Table of transverse speed of sound and maximum zone-centre phonon frequency without LO shift, crystals of space group P4/mmm

The table gives transverse speed of sound and maximum zone-centre phonon frequency without LO shift of 13 crystals of space group P4/mmm. These are calculated values, obtained with SevenNet-l3i5 in SevenNet.

| crystal | transverse speed of sound (km/s) | max. phonon at Γ, no LO shift (cm⁻¹) |
|---|---|---|
| Hf2CuPt | 1.475 | 154.39 |
| CdPbSeS | 1.950 | 157.90 |
| MnCrS2 | 2.817 | 248.10 |
| MnFeCo6 | 2.915 | 294.63 |
| AlCu2Rh | 2.370 | 295.88 |
| ZrHfN2 | 3.420 | 512.93 |
| Ba2SrNb3O9 | 3.476 | 549.38 |
| Ba2TiWO6 | 3.127 | 568.45 |
| Ba3ZrSn2O9 | 3.696 | 667.43 |
| Ba3Zr2HfO9 | 3.705 | 696.38 |
| ZnCuO2 | 2.798 | 706.60 |
| Sr2NbRuO6 | 3.384 | 719.20 |
| Mg2ZrTiO6 | 4.280 | 886.46 |

In most cases, a higher transverse speed of sound goes with a higher maximum zone-centre phonon frequency without LO shift. Compare ZrHfN2 and ZnCuO2. Transverse speed of sound: 3.420 km/s and 2.798 km/s. Maximum zone-centre phonon frequency without LO shift: 512.93 cm⁻¹ and 706.60 cm⁻¹. So ZrHfN2 has the higher transverse speed of sound but the lower maximum zone-centre phonon frequency without LO shift. The 4 crystals that contain zirconium have a mean transverse speed of sound of 3.775 km/s. The others average 2.701 km/s. MnCrS2 (2.817 km/s) and ZnCuO2 (2.798 km/s) are close in transverse speed of sound. Their maximum zone-centre phonon frequency without LO shift values, 248.10 cm⁻¹ and 706.60 cm⁻¹, are well apart.